This table holds calculated lattice parameter a and density of 8 crystals of the CsCl type. Method: r2SCAN, program: GPAW. The mean atomic mass follows directly from the composition and was not calculated.

| crystal | mean atomic mass (u) | a (Å) | density (g/cm³) |
|---|---|---|---|
| SrTl | 146.0 | 4.067 | 7.207 |
| TiTa | 114.4 | 3.267 | 10.900 |
| ScPt | 120.0 | 3.290 | 11.190 |
| TiPt | 121.5 | 3.164 | 12.737 |
| CdAu | 154.7 | 3.354 | 13.622 |
| NbPt | 144.0 | 3.235 | 14.127 |
| GaPt | 132.4 | 3.098 | 14.791 |
| CoW | 121.4 | 3.002 | 14.895 |

Where the density is higher, the lattice parameter a is usually smaller. CdAu does not fit this trend. Its density is higher than that of TiTa (13.622 g/cm³ against 10.900 g/cm³), yet its lattice parameter a is larger (3.354 Å against 3.267 Å). Lattice parameter a ranges from 3.002 Å for CoW to 4.067 Å for SrTl.